A table of change in volume per atom and substitution energy for iridium-doped crystals

I calculated the change in volume per atom and substitution energy of 8 iridium-doped crystals with PET-OMat-S, using UPET 0.3.1, and the values are collected below.

```
crystal,crystal structure,defect,change in volume (%),substitution energy (eV)
GaSb,zinc blende,"Ir-doped, cell of 32 atoms",-0.569,1.48
GaHg2PtPb2,R-3m,"Ir-doped, cell of 24 atoms",-0.564,1.10
AgPt3,Cu3Au type,"Ir-doped, cell of 32 atoms",-0.201,0.69
Si,diamond,"Ir-doped, cell of 54 atoms",-0.047,0.67
CoNiCu2,P4mm,"Ir-doped, −3.6% biaxial strain in the (001) plane, cell of 36 atoms",0.669,0.75
Co,hcp,"Ir-doped, cell of 36 atoms",1.255,0.07
NiSi,P2_13,"Ir-doped, cell of 32 atoms",1.325,-0.33
CoNiSi2,Pmmm,"Ir-doped, −3.6% biaxial strain in the (100) plane, cell of 32 atoms",2.397,0.46
```

The substitution energy ranges from -0.33 eV for Ir-doped NiSi to 1.48 eV for Ir-doped GaSb. In general, where the substitution energy is higher, the change in volume per atom tends to be smaller. Ir-doped CoNiCu2 and Ir-doped AgPt3 go against this. Ir-doped CoNiCu2 has the higher substitution energy of the two (0.75 eV against 0.69 eV), but its change in volume per atom of 0.669 % is larger than the -0.201 % of Ir-doped AgPt3. For the 3 crystals that contain silicon, the substitution energy averages 0.27 eV, while the others average 0.82 eV.

The defects are neutral, and their energies refer to atoms exchanged with the pure elements.